The table below lists 11 point defects in crystals that contain thallium. For each crystal it gives the change in volume per atom and distance to the site's neighbours. All values were calculated with PET-OMat-S in UPET 0.3.1.

| crystal | crystal structure | defect | change in volume (%) | mean distance to neighbours (Å) |
|---|---|---|---|---|
| LiInTl2F6 | Fm-3m | Ge-doped, cell of 40 atoms | −0.132 | 1.8508 |
| InTlP2S7 | C2 | As-doped, cell of 33 atoms | 1.274 | 2.2041 |
| GaTlAsP | Pmm2 | 25% Si | 0.027 | 2.4000 |
| NbTl3Se4 | I-43m | Ta-doped, cell of 32 atoms | 0.197 | 2.4204 |
| InTlCu2Se4 | I-4 | Zn-doped, cell of 32 atoms | 1.310 | 2.5050 |
| InTlP2 | Cm | 5.56% Ge, −2% biaxial strain in the (11-20) plane | 0.427 | 2.6197 |
| LuTlSe2 | R-3m | 7.14% P | −0.631 | 2.7534 |
| VTl2CS | P-6m2 | 25% Pb | 0.185 | 3.0378 |
| TlI | rock salt | S-doped, cell of 32 atoms | −2.417 | 3.0683 |
| TlCl | rock salt | Te-doped, cell of 32 atoms | 0.826 | 3.3008 |
| Sr2TlAsI2 | P-6m2 | In-doped, +0.75% biaxial strain in the (0001) plane, cell of 24 atoms | −0.042 | 3.5931 |

The change in volume per atom is largest for Zn-doped InTlCu2Se4. Its value is 1.310 %. The change in volume per atom is smallest for S-doped TlI. Its value is −2.417 %. Does the distance to the site's neighbours depend on the change in volume per atom here? The table gives no clear sign of it. The table contains 4 crystals that contain indium. For these, the mean change in volume per atom comes to 0.720 %. For all others it comes to −0.265 %.